**Product of resistivity and mean free path, density and mean nearest-neighbour distance of crystals that contain tungsten**

We ran PBEsol calculations in VASP for 6 crystals that contain tungsten. The table shows the resulting product of resistivity and mean free path, density and mean nearest-neighbour distance. Note on the mass column: these values come from the formulas, not from the calculations.

```json
[
  {"crystal": "Ta2WN3", "structure": "P-6", "mean atomic mass (u)": 97.96, "resistivity × mean free path (×10⁻¹⁶ Ω m²)": 12.730, "density (g/cm³)": 14.692, "mean nearest-neighbour distance (Å)": 2.067},
  {"crystal": "CoW2B2", "structure": "Immm", "mean atomic mass (u)": 89.65, "resistivity × mean free path (×10⁻¹⁶ Ω m²)": 10.594, "density (g/cm³)": 14.741, "mean nearest-neighbour distance (Å)": 2.093},
  {"crystal": "HfWN2", "structure": "P-6m2", "mean atomic mass (u)": 97.59, "resistivity × mean free path (×10⁻¹⁶ Ω m²)": 40.156, "density (g/cm³)": 15.047, "mean nearest-neighbour distance (Å)": 2.191},
  {"crystal": "CoWSi2Ge2", "structure": "P4/mmm", "mean atomic mass (u)": 74.03, "resistivity × mean free path (×10⁻¹⁶ Ω m²)": 17.122, "density (g/cm³)": 9.188, "mean nearest-neighbour distance (Å)": 2.506},
  {"crystal": "V3W", "structure": "Fm-3m", "mean atomic mass (u)": 84.17, "resistivity × mean free path (×10⁻¹⁶ Ω m²)": 4.141, "density (g/cm³)": 10.260, "mean nearest-neighbour distance (Å)": 2.606},
  {"crystal": "WMo", "structure": "P2_1/m", "mean atomic mass (u)": 139.90, "resistivity × mean free path (×10⁻¹⁶ Ω m²)": 6.904, "density (g/cm³)": 14.948, "mean nearest-neighbour distance (Å)": 2.717}
]
```

The highest density in the table belongs to HfWN2, at 15.047 g/cm³. The lowest belongs to CoWSi2Ge2, at 9.188 g/cm³. In this table, density and mean atomic mass tend to rise together. An example against the trend: CoW2B2 has a density of 14.741 g/cm³, Ta2WN3 one of 14.692 g/cm³. The mean atomic mass of CoW2B2 is 89.65 u, which is lower than 97.96 u for Ta2WN3. CoW2B2 and WMo have nearly the same density, 14.741 g/cm³ and 14.948 g/cm³. Their mean atomic mass differs clearly: 89.65 u against 139.90 u.